### Surface energy and mean nearest-neighbour distance across films with (010) faces

The following table gives surface energy and mean nearest-neighbour distance for 18 films with (010) faces. The values were obtained from SevenNet-0 calculations performed with SevenNet 0.13.0.

| crystal | crystal structure | film | surface energy (J/m²) | mean nearest-neighbour distance (Å) |
|---|---|---|---|---|
| HfO2(010) | P2_1/c | 7.7 Å | 2.31 | 2.02 |
| ZrHfSi2(010) | Pmc2_1 | 10.6 Å | 2.11 | 2.58 |
| Nb2AsP(010) | Imm2 | 5.1 Å | 1.88 | 2.55 |
| TiTaSi4(010) | Amm2 | 5.3 Å | 1.74 | 2.50 |
| Al2GaInN4(010) | Cm | 8.1 Å | 1.52 | 1.90 |
| CoNiSiGe(010) | P2_1/m | 8.1 Å | 1.40 | 2.28 |
| W2MoSi5Ge(010) | Cm | 6.8 Å | 1.20 | 2.55 |
| RhIrO4(010) | Cmmm | 9.7 Å | 0.89 | 1.96 |
| Zn2CdO3(010) | Imm2 | 15.3 Å | 0.81 | 2.01 |
| ZrO2(010) | Pnma | 3.4 Å | 0.77 | 2.00 |
| ZrTiO4(010) | Pc | 5.0 Å | 0.63 | 1.92 |
| TiNbO4(010) | Cmmm | 10.2 Å | 0.61 | 1.95 |
| TiTaO4(010) | Cmmm | 10.2 Å | 0.61 | 1.97 |
| Ga3SbAs2(010) | Imm2 | 6.2 Å | 0.56 | 2.51 |
| BaPd2BiSb(010) | Pmm2 | 7.3 Å | 0.44 | 2.86 |
| Al2Ga3Sb4As(010) | Cm | 6.4 Å | 0.40 | 2.58 |
| MgMnS2(010) | Cm | 3.6 Å | 0.27 | 2.37 |
| Cd5Te4Se(010) | R3m | 6.9 Å | 0.19 | 2.76 |

The mean nearest-neighbour distance and the surface energy of these crystals do not appear to be related in any systematic way. With mean nearest-neighbour distance values of 1.90 Å and 1.92 Å, Al2GaInN4(010) and ZrTiO4(010) are close in this respect. Their surface energy, however, is 1.52 J/m² and 0.63 J/m² respectively. Among the crystals listed, HfO2(010) has the highest surface energy (2.31 J/m²) and Cd5Te4Se(010) the lowest (0.19 J/m²).